Young's modulus, elastic constant C12, longitudinal speed of sound and mean nearest-neighbour distance of crystals that contain lanthanum

Using UPET 0.3.1, the Young's modulus, elastic constant C12, longitudinal speed of sound and mean nearest-neighbour distance were calculated at the PET-OMAD-S level for 16 crystals that contain lanthanum, and the values are summarised in the following table.

| crystal | structure | Young's modulus (GPa) | C12 (GPa) | longitudinal speed of sound (km/s) | mean nearest-neighbour distance (Å) |
|---|---|---|---|---|---|
| LaPd3 | Cu3Au type | 295 | 197.5 | 5.99 | 2.9196 |
| LaYRu6B4 | P6/mmm | 226 | 192.6 | 5.97 | 2.3093 |
| LaRh3B | Pm-3m | 157 | 107.6 | 4.91 | 2.2943 |
| LaRu4As12 | Im-3 | 192 | 67.2 | 5.38 | 2.4890 |
| La2ZnNiSe6 | R-3 | 50 | 64.5 | 3.70 | 2.5526 |
| La2Cu2SnPb | P-6m2 | 82 | 61.1 | 3.60 | 2.8815 |
| LaAgSb2 | P4/nmm | 75 | 58.2 | 3.62 | 3.0245 |
| LaHg2 | P6/mmm | 66 | 54.0 | 2.78 | 3.0722 |
| LaS | rock salt | 80 | 52.2 | 4.95 | 2.9120 |
| LaGa2 | P6/mmm | 99 | 44.9 | 4.22 | 2.7424 |
| LaAgPb5 | P4/mmm | 19 | 42.4 | 2.28 | 3.1326 |
| La2Be3P4 | P-6m2 | 79 | 33.2 | 5.25 | 2.2866 |
| La3AlN | Pm-3m | 78 | 32.7 | 4.24 | 2.7429 |
| LiLaSi | P6_3/mmc | 81 | 31.2 | 4.68 | 2.8202 |
| LaMg3 | Fm-3m | 45 | 29.1 | 4.13 | 3.2329 |
| La2Bi | I4/mmm | 28 | 23.3 | 2.69 | 3.3301 |

The elastic constant C12 and the Young's modulus broadly increase together across the table. The comparison of La2ZnNiSe6 with LiLaSi runs counter to this trend. Although La2ZnNiSe6 has the higher elastic constant C12 of the two (64.5 GPa against 31.2 GPa), its Young's modulus is lower (50 GPa against 81 GPa).